Films that contain platinum: calculated density of states near the Fermi level and work function

The table lists density of states near the Fermi level and work function for 10 films that contain platinum, all calculated at the LDA level with VASP. Before these calculations, all structures had been relaxed using PBEsol.

| crystal | crystal structure | film | DOS within 0.2 eV of the Fermi level (states/eV per atom) | work function (eV) |
|---|---|---|---|---|
| SrPtGe3(100) | I4mm | 4.5 Å | 0.69 | 4.28 |
| Pt4Si2GePb(100) | – | 7 Å, Pb at the surface | 0.41 | 4.64 |
| ZrPtSi2(100) | Pmn2_1 | 4.1 Å | 0.46 | 4.68 |
| Ti2Al3Pt3(111) | – | 9 Å, Pt at the surface | 0.71 | 4.72 |
| CrPtTe2(11-20) | P-3m1 | 6.2 Å | 0.69 | 4.81 |
| PdPtGe2(010) | P2_1/m | 5.5 Å | 0.46 | 4.85 |
| PdPtSiGe(100) | Pmn2_1 | 7.1 Å | 0.40 | 4.95 |
| CoPtSi4(101) | P4/mmm | 6.4 Å | 0.21 | 5.02 |
| PtSi(100) | Pnma | 5.6 Å | 0.55 | 5.31 |
| Pt3Ge(010) | C2/m | 11.7 Å | 0.61 | 5.60 |

For these entries, work function and density of states near the Fermi level appear unrelated.